This section reports calculated values of the mean nearest-neighbour distance and surface energy for 13 films with (11-20) faces that contain arsenic. All calculations were carried out in UPET at the PET-OMAD-S level.

```
crystal             crystal structure    film  mean nearest-neighbour distance (Å)  surface energy (J/m²)
Hg2AsI(11-20)                     R3m   9.0 Å                               2.5920                  0.082
GaInSbAs(11-20)                  P3m1   8.7 Å                               2.5561                  0.312
In2SbAs(11-20)                    R3m   4.5 Å                               2.6540                  0.394
AlInBiAs(11-20)                   R3m  11.2 Å                               2.5681                  0.445
Ga2SbAs(11-20)                    R3m   8.5 Å                               2.4948                  0.519
Ga3AlAs4(11-20)                   R3m   4.0 Å                               2.4057                  0.587
Al2GaIn2As5(11-20)                R3m   8.4 Å                               2.4957                  0.594
Al2SbAs(11-20)                    R3m  10.6 Å                               2.4965                  0.621
Al3In2As5(11-20)                  R3m   8.3 Å                               2.4802                  0.626
Ga2In2AsP3(11-20)                 R3m  10.2 Å                               2.4115                  0.626
AlGa2AsP2(11-20)                 P3m1   3.9 Å                               2.3152                  0.689
GaAlAs2(11-20)                    R3m   6.0 Å                               2.4447                  0.740
NiAs(11-20)                 NiAs type  11.0 Å                               2.3571                  1.089
```

The data suggest an inverse link between surface energy and mean nearest-neighbour distance, in the sense that a smaller mean nearest-neighbour distance is mostly found together with a higher surface energy. The trend does not hold for all pairs. The surface energy of Al3In2As5(11-20) is higher than that of Ga3AlAs4(11-20) (0.626 J/m² against 0.587 J/m²), but its mean nearest-neighbour distance is larger (2.4802 Å against 2.4057 Å).

Another case of this kind concerns Al2SbAs(11-20) and Ga2SbAs(11-20). The surface energy of Al2SbAs(11-20), at 0.621 J/m², is higher than the 0.519 J/m² found for Ga2SbAs(11-20). Nevertheless, its mean nearest-neighbour distance is larger, with 2.4965 Å compared with 2.4948 Å. Among the entries, NiAs(11-20) has the highest surface energy, at 1.089 J/m², and Hg2AsI(11-20) has the lowest surface energy, at 0.082 J/m².